The following table gives the band gaps of 9 crystals of space group C2/m that contain oxygen. The values are results of optB88-vdW calculations carried out in VASP. The crystal structures had been relaxed beforehand with PBE. The mean atomic mass is fixed by the composition and is not an outcome of the calculations.

| crystal | mean atomic mass (u) | band gap (eV) |
|---|---|---|
| La2AlFeO6 | 45.66 | 0.451 |
| MgSiO3 | 20.08 | 4.555 |
| MgSnO3 | 38.20 | 1.976 |
| Hf5As5O2 | 108.25 | 0.000 |
| NbO2 | 41.63 | 0.000 |
| Hf5N5O2 | 82.87 | 0.000 |
| La2AlRuO6 | 50.19 | 0.000 |
| Al2O3 | 20.39 | 4.506 |
| La2AlNiO6 | 45.95 | 0.218 |

The band gap and the mean atomic mass broadly run against each other: crystals whose band gap is larger mostly have a lower mean atomic mass. A departure from this is found for La2AlNiO6 and NbO2. Although the band gap of La2AlNiO6 is larger (0.218 eV versus 0.000 eV), its mean atomic mass is higher (45.95 u versus 41.63 u).